For 10 sheets that contain cadmium, the table gives the band gap, energy above the bulk and mean nearest-neighbour distance as obtained from PBE+D3(BJ) calculations carried out with GPAW.

```
crystal          form  band gap (eV)  energy above the bulk (J/m²)  mean nearest-neighbour distance (Å)
CdCl2        2 layers           3.73                           0.2                                2.649
HfCdCl6      3 layers           3.65                           0.2                                2.489
CdHgCl4      2 layers           2.65                           0.2                                2.661
CdI2         2 layers           2.33                           0.2                                2.999
CdPbI4       2 layers           2.16                           0.2                                3.060
CdSn5O6  single layer           1.57                           0.6                                2.180
CdSnS2   single layer           0.90                           0.4                                2.546
Cd2AsBr  single layer           0.00                           0.3                                2.642
CdSiS3       2 layers           0.00                           0.4                                2.417
CdHgPCl      3 layers           0.00                           0.3                                2.546
```

Taking the 4 crystals that contain chlorine as one group and the rest as another, the mean band gap comes to 2.51 eV and 1.16 eV. There is a general tendency in the table for the band gap to be smaller when the energy above the bulk is higher. CdSn5O6 and Cd2AsBr show that the rule can fail. The energy above the bulk is higher for CdSn5O6 (0.6 J/m²) than for Cd2AsBr (0.3 J/m²), whereas the band gap is larger for CdSn5O6 (1.57 eV) than for Cd2AsBr (0.00 eV).